## Sheets that contain hafnium compared by mean nearest-neighbour distance and work function

The mean nearest-neighbour distance and work function of 9 sheets that contain hafnium were calculated with VASP 6.6.1 at the PBE+D3(BJ) level and are collected in the table.

```
crystal                       form  mean nearest-neighbour distance (Å)  work function (eV)
HfSnSe4                   3 layers                                2.686                 5.8
HfTeS       turned 180°, S over Hf                                2.662                 5.2
HfTiSe3S                  2 layers                                2.528                 5.4
ZrHf3TeSe7            single layer                                2.685                 5.0
HfTe2                     3 layers                                2.873                 4.7
HfMoS4                    2 layers                                2.444                 6.2
ZrHfNbTe6                 2 layers                                2.837                 4.7
HfTiTe10                  2 layers                                2.862                 4.5
HfVTe4                    2 layers                                2.759                 4.8
```

Of these crystals, HfTe2 has the largest mean nearest-neighbour distance, at 2.873 Å, whilst HfMoS4 has the smallest mean nearest-neighbour distance, at 2.444 Å. The mean nearest-neighbour distance generally runs against the work function: where one is larger, the other is usually smaller. Not every pair fits. HfSnSe4 has a work function of 5.8 eV and HfTeS one of 5.2 eV, yet the mean nearest-neighbour distance of HfSnSe4 (2.686 Å) is larger than that of HfTeS (2.662 Å).